## Crystals that contain tin: formation energy, density and mean nearest-neighbour distance

Below are 18 crystals that contain tin with their formation energy, density and mean nearest-neighbour distance. We computed them with PBEsol, using VASP. The mean atomic mass is not a calculated result. It follows from the formula.

```
crystal	formation energy (eV/atom)	density (g/cm³)	mean atomic mass (u)	mean nearest-neighbour distance (Å)
Cs2GeSnBr3Cl3 (Pmmm)	-1.37	4.01	80.3	2.93
Au12Sn3Sb (Pmm2)	-0.05	15.89	177.6	2.90
SnPb4TeS4 (Cm)	-0.48	7.47	120.3	2.89
ZnPt6Sn (Fm-3m)	-0.37	18.35	169.3	2.79
Ag2Au3Pd4Sn3 (P-3m1)	-0.28	12.82	132.4	2.75
Mg2SiSnSb4 (I-4)	-0.05	4.40	85.3	2.67
Ni2Pd7Sn2Sb (P-3m1)	-0.36	11.15	101.8	2.67
TiSnSe4 (Imma)	-0.68	5.52	80.4	2.58
Cu2AgSn (P3m1)	0.22	8.99	88.4	2.58
Cu2Sn (P4/nmm)	-0.03	8.81	81.9	2.56
Ge3SnS4 (Pm)	-0.31	4.66	58.1	2.55
Si4Ge7Sn5 (P3m1)	0.11	4.95	75.9	2.49
Ti3SnSe8 (P-4)	-0.66	4.50	74.5	2.40
CdSnPN (P3m1)	0.32	5.78	69.0	2.30
Sr2TaSnO6 (P4/mmm)	-2.63	6.91	57.1	2.18
Hf3SnO8 (Pmmm)	-3.09	10.15	65.2	2.17
Si3Ge2SnN8 (Cc)	-0.63	4.53	32.9	1.77
Si2SnCO8 (Pm)	-1.66	4.06	26.2	1.62
```

A higher density tends to go with a higher mean atomic mass. Compare Sr2TaSnO6 and Mg2SiSnSb4. Sr2TaSnO6 has a higher density (6.91 g/cm³, against 4.40 g/cm³ for Mg2SiSnSb4), but a lower mean atomic mass (57.1 u, against 85.3 u). The volume per atom of Mg2SiSnSb4 is 32.17 Å³, and that of Sr2TaSnO6 is 13.71 Å³. This is why Mg2SiSnSb4 is less dense despite its heavier atoms. Density is mean atomic mass divided by volume per atom.